Table of elastic constant C11, density, elastic constant C44 and minimum optical phonon frequency for crystals that contain chromium

Calculated elastic constant C11, density, elastic constant C44 and minimum optical phonon frequency for 17 crystals that contain chromium. Method: MACE-MPA-0. Code: MACE.

```
crystal       structure  C11 (GPa)  density (g/cm³)  C44 (GPa)  min. optical phonon at Γ (cm⁻¹)
TaCrC2           P4/mmm      497.8             10.7     127.53                           -132.8
CrCoCuPb          F-43m      109.1             10.4      57.10                            113.6
TaCrWP3            P3m1      305.8             10.1     146.63                             93.0
ZrHf2Cr2N5          R3m      390.2              9.8     126.15                             78.0
Cr7Mo6             R-3m      286.4              8.8      63.23                             35.0
Cr3Co3Ge2         P-6m2      258.6              8.6      46.27                             76.2
Cr5Mo3           P4/mmm      490.1              8.5      76.89                             77.6
ZnCrFeCo          F-43m      125.8              7.7      95.61                            119.4
CrSn2            P6_422       58.2              7.3       9.70                             29.9
ZrCr2       cubic Laves      215.8              7.0      59.27                            177.4
Cr4InAuSe8        F-43m       80.4              6.0      24.58                             47.6
TiCrC2           P4/mmm      477.3              5.6     138.03                            192.1
Cr2AlB         P6_3/mmc      316.3              5.1     126.97                            100.9
VCrO3               R-3      324.2              4.8      84.33                            199.5
CaY2CrO6            R-3      230.3              4.7      18.07                            131.7
Cr3FeS8             R-3      176.9              4.3      80.20                            156.0
CrAl2B6            R-3m      503.7              3.9      66.46                            192.7
```

The minimum optical phonon frequency of VCrO3 is the highest here, 199.5 cm⁻¹. That of TaCrC2 is the lowest, -132.8 cm⁻¹. Where the minimum optical phonon frequency is higher, the density is mostly lower. CrCoCuPb is an exception with respect to CrSn2. Its minimum optical phonon frequency is higher (113.6 cm⁻¹ against 29.9 cm⁻¹), but its density is higher (10.4 g/cm³ against 7.3 g/cm³). TaCrWP3 and Cr4InAuSe8 are another exception. TaCrWP3 has the higher minimum optical phonon frequency (93.0 cm⁻¹ against 47.6 cm⁻¹), but its density is higher (10.1 g/cm³ against 6.0 g/cm³). Negative values in the phonon table are imaginary frequencies. The structure is not stable in this form.